# Table of band gap, ionisation energy and electron affinity for films that contain germanium

The band gap, ionisation energy and electron affinity listed here for 9 films that contain germanium are calculated values (PBE, CP2K 2026.2). The calculations use structures relaxed previously with PBEsol.

| crystal | crystal structure | film | band gap (eV) | ionisation energy (eV) | electron affinity (eV) |
|---|---|---|---|---|---|
| Si2GeSn(11-20) | P3m1 | 6.1 Å, H-capped | 1.956 | 4.837 | 2.9 |
| GeSnTe2(11-20) | R3m | 6.4 Å | 0.356 | 4.307 | 4.0 |
| Si3Ge2C(100) | Imm2 | 3.6 Å | 0.813 | 4.984 | 4.2 |
| Sc2GeTe2Se2(100) | Imm2 | 8.4 Å | 0.485 | 4.602 | 4.1 |
| GeO2(001) | Pbcn | 7.2 Å | 1.988 | 7.569 | 5.6 |
| GeSnN2(010) | Ima2 | 11.5 Å | 0.661 | 4.436 | 3.8 |
| GeSe2(110) | I-42d | 8.1 Å | 1.435 | 5.840 | 4.4 |
| Ge2SiN4(010) | P2_1/m | 6.1 Å | 1.363 | 6.174 | 4.8 |
| Ge5Te3S2(010) | Cm | 6.0 Å | 0.573 | 4.663 | 4.1 |

In this table, a larger electron affinity usually comes with a higher ionisation energy. An exception: GeSnTe2(11-20) has a larger electron affinity than Si2GeSn(11-20) (4.0 eV against 2.9 eV), yet its ionisation energy is lower (4.307 eV against 4.837 eV). Of all entries, GeO2(001) reaches the largest electron affinity, 5.6 eV, while Si2GeSn(11-20) has the smallest electron affinity, 2.9 eV.